## Table of density and bulk modulus for crystals of two elements

We calculated the density and bulk modulus of 8 crystals of two elements with LDA in SIESTA 5.4.2. The table reports the results.

```
crystal	density (g/cm³)	bulk modulus (GPa)
In4Pt (Im-3m)	9.003	77.94
SiGe (Pmma)	3.945	81.42
NaAu2 (cubic Laves)	11.861	95.45
InN (wurtzite)	6.977	134.25
PdS (NiAs type)	7.474	161.91
NbAg3 (Fm-3m)	10.548	174.25
AlPt (CsCl type)	13.059	207.22
CuIr (P4/mmm)	16.871	273.66
```

The density broadly follows the bulk modulus. Compare InN with In4Pt. The bulk modulus is 134.25 GPa for InN and 77.94 GPa for In4Pt. The density, however, is 6.977 g/cm³ for InN and 9.003 g/cm³ for In4Pt, so it is lower for InN. The bulk modulus ranges from 77.94 GPa for In4Pt to 273.66 GPa for CuIr.

LDA usually gives volumes slightly smaller than measured. The densities it gives are therefore slightly too high.